# A look at electron affinity and band gap in films that contain scandium

Calculations with PBEsol, run in VASP, supplied the electron affinity and band gap of the 9 films that contain scandium collected in the table below.

```
crystal	crystal structure	film	electron affinity (eV)	band gap (eV)
ScIn2Cu3O6(010)	C2/m	4.9 Å	3.9	0.8
Sc3AlInN5(110)	I4mm	4.5 Å	3.1	0.7
ScIn3O6(0001)	–	10 Å, Sc at the surface	4.7	2.0
Ba3Sc2O6(101)	I4/mmm	12.1 Å	1.8	2.5
ScGaN2(010)	Pmc2_1	17.8 Å	2.1	1.8
Sr2ScVO6(100)	I4/m	11.1 Å	4.4	1.7
Sc3C2F(11-20)	P-3m1	8.3 Å	3.0	0.3
ScZnInO4(11-20)	R3m	3.4 Å	3.7	2.4
Sc4AlN5(110)	I4/m	14.7 Å	3.1	0.5
```

No consistent relation between the electron affinity and the band gap emerges from these values. Averaged over the 4 crystals that contain indium, the electron affinity comes to 3.9 eV. The remaining crystals average 2.9 eV.